Substitution energy, change in volume per atom and distance to the site's neighbours of point defects in crystals that contain nitrogen

For 16 point defects in crystals that contain nitrogen, the substitution energy, change in volume per atom and distance to the site's neighbours were obtained from PET-OMat-S calculations in UPET 0.3.1 and are collected in the following table.

```
crystal     crystal structure                      defect  substitution energy (eV)  change in volume (%)  mean distance to neighbours (Å)
Ta2NbN3                 P-62c  Sb-doped, cell of 36 atoms                      6.05                   2.2                             2.36
Ge3N4                  P6_3/m  Al-doped, cell of 28 atoms                     -1.60                   0.2                             1.86
Mg2SiGeN4                P2_1  Ga-doped, cell of 32 atoms                      3.41                   2.3                             1.94
CaGaN                  P4/nmm  Zr-doped, cell of 24 atoms                     -1.68                  -3.6                             2.28
GaN               zinc blende  Co-doped, cell of 32 atoms                      2.93                   0.1                             1.98
MgGa2SiN4               I-42m  Ge-doped, cell of 40 atoms                      0.99                  -0.3                             1.91
WN                    WC type  Ni-doped, cell of 36 atoms                     -0.66                  -0.9                             2.27
Sc5GaN6                  C2/m  Zr-doped, cell of 36 atoms                      0.03                   0.5                             2.23
Si3Sn3N8                   C2  Al-doped, cell of 28 atoms                      0.05                   1.4                             1.94
ZrTaNb2N4                P3m1  Ti-doped, cell of 32 atoms                     -1.09                  -0.5                             2.20
Sc5In2N7                 Immm  Hg-doped, cell of 28 atoms                      2.94                   1.0                             2.43
TiTaCN                    R3m  Sb-doped, cell of 28 atoms                      6.28                   2.4                             2.30
ZrHf3Ti2N6               C2/m  Nb-doped, cell of 24 atoms                      1.39                   0.9                             2.27
NbVN2                    Pmm2  Ni-doped, cell of 32 atoms                      3.44                   0.4                             2.23
YSc2Ga2N5                R-3m  Al-doped, cell of 30 atoms                     -2.08                  -0.8                             2.15
CaPdBN                 P4/nmm  Ba-doped, cell of 64 atoms                      1.22                   1.4                             2.80
```

A larger change in volume per atom is generally accompanied by a higher substitution energy, although the trend is not strict. Contrary to this tendency, Al-doped Si3Sn3N8 has a larger change in volume per atom than Ni-doped NbVN2 (1.4 % against 0.4 %), while its substitution energy is lower (0.05 eV against 3.44 eV). A mean substitution energy of 3.75 eV is obtained for the 3 crystals that contain tantalum, and one of 0.80 eV for the remaining crystals. The substitution energy ranges from -2.08 eV for Al-doped YSc2Ga2N5 to 6.28 eV for Sb-doped TiTaCN.

The energies reported for the defects, which are all neutral, correspond to the exchange of atoms with the pure elements.